### Calculated volume per atom and formation energy of crystals that contain molybdenum

Below are the volume per atom and formation energy of 6 crystals that contain molybdenum, obtained from GAM calculations in VASP 6.6.1. The mean atomic mass is independent of the calculations, being determined by the formula.

```
crystal   structure  mean atomic mass (u)  volume per atom (Å³)  formation energy (eV/atom)
TiMoN          Imma                  52.6                12.149                      -0.346
Nb2MoCN2     I4/mmm                  53.6                11.001                      -0.022
VMoN           Imma                  53.6                11.248                      -0.148
CuRuMo2        Cmmm                  89.1                14.376                       0.228
WMoN           Imma                  97.9                12.168                       0.282
Pt2Mo        I4/mmm                 162.0                15.727                      -0.083
```

Pt2Mo has the largest volume per atom in the table, at 15.727 Å³, and Nb2MoCN2 the smallest, at 11.001 Å³. Crystals with a larger volume per atom tend to have a higher mean atomic mass as well. The trend does not hold for TiMoN relative to Nb2MoCN2. The volume per atom is larger for TiMoN (12.149 Å³) than for Nb2MoCN2 (11.001 Å³), while the mean atomic mass is lower for TiMoN (52.6 u) than for Nb2MoCN2 (53.6 u). TiMoN and WMoN have nearly the same volume per atom, 12.149 Å³ and 12.168 Å³, but clearly different values of mean atomic mass, 52.6 u and 97.9 u.